Crystals of three elements: mean nearest-neighbour distance and Young's modulus

Calculations with UPET at the PET-MAD-S 1.6 level furnish the mean nearest-neighbour distance and Young's modulus of the 13 crystals of three elements collected in the following table.

| crystal | structure | mean nearest-neighbour distance (Å) | Young's modulus (GPa) |
|---|---|---|---|
| ScInN2 | P2/m | 2.264 | 292.4 |
| Sn2TeSe | P4/mmm | 3.107 | 57.5 |
| MgPtSe2 | C2/m | 2.551 | 71.3 |
| NbW2Mo3 | C2/m | 2.739 | 242.5 |
| LiPbBr3 | cubic perovskite | 3.191 | 13.8 |
| CuAg5Bi2 | Pmm2 | 2.840 | 45.0 |
| Pd2SiGe | Pmc2_1 | 2.464 | 149.3 |
| Zr4GeC3 | P-43m | 2.268 | 106.6 |
| Nb4AsP3 | P1 | 2.542 | 242.7 |
| TaPtSi2 | Pmn2_1 | 2.546 | 117.6 |
| WMoB8 | C2/m | 1.872 | 637.0 |
| InTl3C3 | P-6m2 | 2.210 | 72.3 |
| MgTi11Si8 | P4/m | 2.501 | 234.1 |

The mean nearest-neighbour distance and the Young's modulus broadly move in opposite directions: where the one is larger, the other is usually lower. Compare NbW2Mo3 with InTl3C3. With 2.739 Å against 2.210 Å, NbW2Mo3 has a larger mean nearest-neighbour distance, yet its Young's modulus of 242.5 GPa is higher than the 72.3 GPa of InTl3C3. The Young's modulus is highest for WMoB8, with 637.0 GPa, and lowest for LiPbBr3, with 13.8 GPa.